This table gives calculated values, not measured ones: the mean nearest-neighbour distance and maximum atomic spin moment of 12 crystals that contain chromium, obtained with PBE in the unnamed code.

| crystal | mean nearest-neighbour distance (Å) | max. spin moment of an atom (μB) |
|---|---|---|
| Eu2MnCrAs4 (Imm2) | 2.729 | 6.7 |
| CrCd2FePt2 (R3m) | 2.645 | 3.4 |
| Cr2MoSn6 (C222) | 2.918 | 2.9 |
| CrFeAs (P-62m) | 2.391 | 2.4 |
| Cr3Fe3Sn2 (P-6m2) | 2.470 | 2.2 |
| ZrNbCrN3 (P3m1) | 2.163 | 2.0 |
| TaCrC2 (P4/mmm) | 2.168 | 2.0 |
| ZrHfCrN3 (P3m1) | 2.184 | 1.9 |
| ZrTiCr2Fe2 (Amm2) | 2.525 | 1.3 |
| Zr2CrB2 (P4/mbm) | 2.243 | 1.0 |
| CrH2 (fluorite) | 1.781 | 0.8 |
| TaCr5N6 (Cm) | 2.012 | 0.6 |

The table shows a tendency for the maximum atomic spin moment to increase along with the mean nearest-neighbour distance. Counter to this tendency, the maximum atomic spin moment of Zr2CrB2 (1.0 μB) is smaller than that of ZrNbCrN3 (2.0 μB), even though the mean nearest-neighbour distance of Zr2CrB2 is larger (2.243 Å vs 2.163 Å). A further exception is ZrTiCr2Fe2. Compared with TaCrC2, it shows a larger mean nearest-neighbour distance (2.525 Å versus 2.168 Å) but a maximum atomic spin moment that is smaller (1.3 μB versus 2.0 μB). Of all entries, Eu2MnCrAs4 reaches the largest maximum atomic spin moment (6.7 μB), while TaCr5N6 shows the smallest (0.6 μB).